**Crystals that contain silicon: computed degree of spin polarisation near the Fermi level and net spin moment per atom**

We calculate the degree of spin polarisation near the Fermi level and net spin moment per atom of 12 crystals that contain silicon with SCAN, using VASP 6.6.1, and collect the results in the table below. The structures come from a prior relaxation with PBEsol.

```
crystal,degree of spin polarisation (%),net moment per atom (μB)
Ta2VRu3Si3 (Amm2),21,0.190
HfMnSi2Pb2 (C2/m),24,0.627
Co2SiGe (P2_1/m),3,0.244
LiRu3Si2 (P6/mmm),14,0.379
Hf2VRu3Si3 (Amm2),27,0.156
Co2SiGe (P4/mmm),18,0.379
CeRu2Si2 (I4/mmm),38,0.193
TiMnSi2Pb2 (C2/m),20,0.612
NaRu3Si2 (P6/mmm),24,0.381
NbMnSi (P-62m),39,0.772
MnCoSi (P6_3/mmc),29,1.119
CrSiPb (C2),1,0.979
```

For these crystals, knowing the degree of spin polarisation near the Fermi level tells us little about the net spin moment per atom. The net spin moment per atom spans from 0.156 μB for Hf2VRu3Si3 to 1.119 μB for MnCoSi.